## Table of elastic constant C13, elastic constant C12, elastic constant C44 and maximum zone-centre phonon frequency without LO shift for crystals of space group P3m1 that contain sulfur

Listed below are the calculated elastic constant C13, elastic constant C12, elastic constant C44 and maximum zone-centre phonon frequency without LO shift of 12 crystals of space group P3m1 that contain sulfur. All values come from PBEsol calculations carried out in the unnamed code.

```
crystal	C13 (GPa)	C12 (GPa)	C44 (GPa)	max. phonon at Γ, no LO shift (cm⁻¹)
Cd6Te3Se2S	33.33	38.9	11.93	267.8
Cu6TeSeS4	77.53	78.9	14.26	337.4
Ge3TeSeS	29.52	26.7	33.96	226.5
Hg4SeS3	41.68	50.3	12.70	275.3
Zn5HgTe5S	30.95	38.0	17.94	307.9
Pb2SeS	10.41	56.5	11.99	155.3
Pb4TeSe2S	16.10	49.8	9.42	197.1
Hg4TeSe2S	35.14	43.3	11.44	247.7
MgZn3TeS3	39.21	47.6	21.36	362.1
Hg3TeSeS	34.77	42.1	12.06	258.1
Zn6Se5S	38.91	50.6	24.14	317.2
AgGaS2	58.39	60.8	17.23	367.7
```

The highest maximum zone-centre phonon frequency without LO shift in the table belongs to AgGaS2, at 367.7 cm⁻¹, and the lowest to Pb2SeS, at 155.3 cm⁻¹. In most cases, the crystals with a higher maximum zone-centre phonon frequency without LO shift are also those with a higher elastic constant C13. One exception concerns Zn5HgTe5S and Hg4TeSe2S. The maximum zone-centre phonon frequency without LO shift is higher for Zn5HgTe5S (307.9 cm⁻¹) than for Hg4TeSe2S (247.7 cm⁻¹), while the elastic constant C13 of Zn5HgTe5S, at 30.95 GPa, is lower than that of Hg4TeSe2S, at 35.14 GPa. Among the crystals listed, 9 contain selenium. Their mean maximum zone-centre phonon frequency without LO shift is 253.6 cm⁻¹, compared with 345.9 cm⁻¹ for the rest.